Band gaps of crystals that contain oxygen

Calculations with LDA, run in SIESTA, gave the band gaps of 9 crystals that contain oxygen, which are listed in the table. Before these calculations, the structures were relaxed with r2SCAN. No calculation was needed for the mean atomic mass, which followed from the formula.

| crystal | structure | mean atomic mass (u) | band gap (eV) |
|---|---|---|---|
| VO2 | I4/mmm | 28 | 0.00 |
| BaNb2PbO6 | I4/mmm | 63 | 0.00 |
| ScAl2GeNO | R-3m | 34 | 0.00 |
| Hf2TaIrO8 | Cmm2 | 72 | 0.51 |
| ZrTiSn2O6 | Amm2 | 47 | 1.91 |
| ZrSnPb2O6 | I4/m | 72 | 2.24 |
| Na2SeO4 | Cmcm | 27 | 3.25 |
| Ba2TaGaO6 | Fm-3m | 62 | 3.81 |
| Sr2ZrSnO6 | I4/m | 48 | 3.89 |

Within this set, knowing the mean atomic mass of a crystal said little about its band gap. A nearly equal mean atomic mass did not mean a similar band gap: BaNb2PbO6 (63 u) and Ba2TaGaO6 (62 u) gave a band gap of 0.00 eV and 3.81 eV, respectively.